The table below lists the band gap and effective hole mass of 8 crystals that contain silicon, calculated with r2SCAN in VASP 6.6.1. The structures used here come from an earlier relaxation with PBEsol. The column for the mean atomic mass is taken from the formula rather than from the calculations.

| crystal | band gap (eV) | mean atomic mass (u) | hole mass (mₑ) |
|---|---|---|---|
| Mg3SiGe2N6 (P31c) | 1.0 | 28 | 1.041 |
| Ti2Pt2SiGe (R3m) | 1.1 | 98 | 0.660 |
| SnSiO4 (I-4m2) | 2.7 | 35 | 2.748 |
| Li2CdSiO4 (C2/m) | 2.9 | 27 | 1.305 |
| Zn2SiGeN4 (Pc) | 3.2 | 36 | 1.062 |
| Ba4Si3GeO12 (P1) | 4.9 | 45 | 3.769 |
| ZrSiO4 (I4_1/amd) | 5.3 | 31 | 2.394 |
| LuScSi2O7 (C2) | 5.4 | 35 | 2.801 |

The largest band gap belongs to LuScSi2O7, and the smallest to Mg3SiGe2N6. As a rule, the band gap and the effective hole mass go up together here, though not in every case. Zn2SiGeN4 does not fit this tendency. Its band gap is larger than that of SnSiO4 (3.2 eV against 2.7 eV), yet its effective hole mass is smaller (1.062 mₑ against 2.748 mₑ). Splitting the table helps here: 5 crystals contain oxygen, with a mean band gap of 4.2 eV, against 1.8 eV for the others.